Zinc vacancies and their outward shift of the neighbours, maximum shift of a host atom and defect formation energy

UPET was used with PET-OMat-S+D3(BJ) for all entries. The table holds outward shift of the neighbours, maximum shift of a host atom and defect formation energy. It covers 10 zinc vacancies.

| crystal | crystal structure | defect | mean outward shift of neighbours (Å) | max. shift of a host atom (Å) | defect formation energy (eV) |
|---|---|---|---|---|---|
| Mg3Zn2O5 | R-3m | Zn vacancy, cell of 39 atoms | 0.077 | 0.088 | 4.99 |
| ZnAl2O4 | spinel | Zn vacancy, cell of 27 atoms | 0.085 | 0.092 | 6.48 |
| ZnSiN2 | P3m1 | Zn vacancy, cell of 35 atoms | 0.001 | 0.097 | 3.55 |
| ZnS | I-4m2 | Zn vacancy, −1.5% biaxial strain in the (001) plane, cell of 31 atoms | −0.110 | 0.110 | 4.20 |
| ZnO | rock salt | Zn vacancy, cell of 31 atoms | 0.139 | 0.139 | 3.73 |
| MgZnCdO3 | P3m1 | Zn vacancy, cell of 23 atoms | 0.209 | 0.235 | 5.59 |
| Zn6TeSeS4 | P3m1 | Zn vacancy (site 3 of 6), cell of 35 atoms | −0.091 | 0.257 | 2.72 |
| Zn3CdHgS5 | R3m | Zn vacancy (site 1 of 3), cell of 29 atoms | −0.053 | 0.313 | 3.84 |
| MgZn2O3 | P6_3mc | Zn vacancy (site 1 of 2), cell of 47 atoms | 0.193 | 0.340 | 5.40 |
| HgZnTe2 | R3m | Zn vacancy, +2.4% biaxial strain in the (0001) plane, cell of 27 atoms | −0.131 | 0.416 | 1.70 |

- A larger outward shift of the neighbours mostly goes with a higher defect formation energy. The link is not strict.
- An exception is the Zn vacancy in ZnSiN2 compared with the Zn vacancy in ZnS. Its outward shift of the neighbours is larger: 0.001 Å versus −0.110 Å. Its defect formation energy is lower: 3.55 eV versus 4.20 eV.
- The Zn vacancy in ZnO and the Zn vacancy in Mg3Zn2O5 likewise go against the tendency. The outward shift of the neighbours of the Zn vacancy in ZnO is 0.139 Å, and that of the Zn vacancy in Mg3Zn2O5 is 0.077 Å. The larger outward shift of the neighbours belongs to the Zn vacancy in ZnO. Even so, the Zn vacancy in ZnO has the lower defect formation energy. Its value is 3.73 eV, compared with 4.99 eV for the Zn vacancy in Mg3Zn2O5.
- The Zn vacancy in ZnAl2O4 has the highest defect formation energy in the table, at 6.48 eV. The Zn vacancy in HgZnTe2 has the lowest, at 1.70 eV.
- Consider the crystals that contain oxygen. There are 5 of them. On average their defect formation energy is 5.24 eV, against 3.20 eV for the others.